A table of distance to the site's neighbours, maximum gap near the Fermi level and change in volume per atom for point defects in crystals that contain indium

For each of 10 point defects in crystals that contain indium, we calculated the distance to the site's neighbours, maximum gap near the Fermi level and change in volume per atom with PBE, using GPAW, and the results are collected in the table below.

```
crystal	crystal structure	defect	mean distance to neighbours (Å)	max. gap near the Fermi level (eV)	change in volume (%)
InBr	Cmcm	S-doped, cell of 24 atoms	2.870	0.745	-5.4
LiInS2	I-42d	25% Sb	2.834	0.773	9.0
AlInS3	R3c	Sn-doped, cell of 30 atoms	2.697	0.987	0.8
InS	Pnnm	6.25% As	2.687	0.871	3.3
Al2InAsP2	Cm	25% Se	2.653	0.564	3.5
Al3InAs4	P-43m	S-doped, cell of 32 atoms	2.533	1.010	0.0
Ga3InN4	Pmn2_1	16.7% Sn	2.126	0.250	4.9
InAlN2	Cm	25% O	2.113	0.271	2.3
Al4InAs2P3	R3m	C-doped, cell of 30 atoms	2.036	1.247	-3.5
In2Ge2O7	C2/m	4.76% N	1.840	1.003	0.1
```

We looked for a connection between distance to the site's neighbours and maximum gap near the Fermi level in these data but found none that is clear. At one end of the range is S-doped InBr, whose distance to the site's neighbours is largest in the table at 2.870 Å, and at the other end is In2Ge2O7 with 4.76% N, whose distance to the site's neighbours is smallest, at 1.840 Å. The 3 crystals that contain sulfur have a mean distance to the site's neighbours of 2.739 Å, while the rest average 2.310 Å.